Using PBEsol in FLEUR MaX-R8.1, we computed the Fermi velocities of 10 crystals of space group R-3m. The table summarizes what came out. Keep in mind that the geometries come from an earlier relaxation with PBE. Do not count the mean atomic mass among the computed results. It is fixed by the formula.

\begin{tabular}{lrr}
\hline
crystal & mean atomic mass (u) & mean Fermi velocity (×10⁵ m/s) \\
\hline
AlNi & 43 & 6.241 \\
CaZrP2 & 48 & 5.780 \\
Zn2TeSe & 84 & 5.909 \\
Cd2TeSe & 108 & 4.565 \\
Cd2BiCl & 117 & 6.865 \\
ZrHf & 135 & 4.426 \\
WMo & 140 & 6.606 \\
Hg2TeS & 140 & 5.510 \\
AuPd & 152 & 4.882 \\
Hg2TeSe & 152 & 6.261 \\
\hline
\end{tabular}

Of the crystals listed, Cd2BiCl has the highest Fermi velocity (6.865 ×10⁵ m/s) and ZrHf has the lowest Fermi velocity (4.426 ×10⁵ m/s). There is no clear connection here between mean atomic mass and Fermi velocity. For Zn2TeSe 5.909 ×10⁵ m/s, Cd2TeSe 4.565 ×10⁵ m/s, Hg2TeSe 6.261 ×10⁵ m/s, where only one element changes down a group of the periodic table, the Fermi velocity is not monotonic.